Calculated maximum shift of a host atom, outward shift of the neighbours and defect formation energy of carbon vacancies

The table below lists the maximum shift of a host atom, outward shift of the neighbours and defect formation energy of 9 carbon vacancies, which we calculate with r2SCAN in VASP 6.6.1.

| crystal | crystal structure | defect | max. shift of a host atom (Å) | mean outward shift of neighbours (Å) | defect formation energy (eV) |
|---|---|---|---|---|---|
| C | diamond | C vacancy, cell of 53 atoms | 0.12 | 0.12 | 6.432 |
| SiC | zinc blende | C vacancy, cell of 31 atoms | 0.01 | −0.01 | 4.707 |
| Si5GeC6 | P3m1 | C vacancy (site 1 of 6), cell of 47 atoms | 0.08 | 0.00 | 2.957 |
| Re2C | P6_3/mmc | C vacancy, cell of 23 atoms | 0.03 | −0.01 | 1.755 |
| ZrHfC2 | P4/mmm | C vacancy (next to 4 Hf and 2 Zr), cell of 31 atoms | 0.09 | 0.09 | 1.629 |
| HfTaNbC3 | P3m1 | C vacancy (next to 3 Hf and 3 Ta), cell of 23 atoms | 0.08 | 0.06 | 1.500 |
| Ti3CN2 | P-3m1 | C vacancy, cell of 23 atoms | 0.07 | 0.07 | 1.471 |
| TaNb2C3 | I4/mmm | C vacancy (next to 2 Nb and 4 Ta), cell of 29 atoms | 0.10 | 0.08 | 0.718 |
| Ti8C5 | R-3m | C vacancy (site 2 of 3), cell of 25 atoms | 0.06 | 0.06 | −0.236 |

The C vacancy in C has the highest defect formation energy in the table, 6.432 eV, and the C vacancy in Ti8C5 has the lowest, −0.236 eV. We find no clear connection between the outward shift of the neighbours and the defect formation energy of these crystals.

The defects are neutral, and their energies refer to atoms exchanged with the pure elements.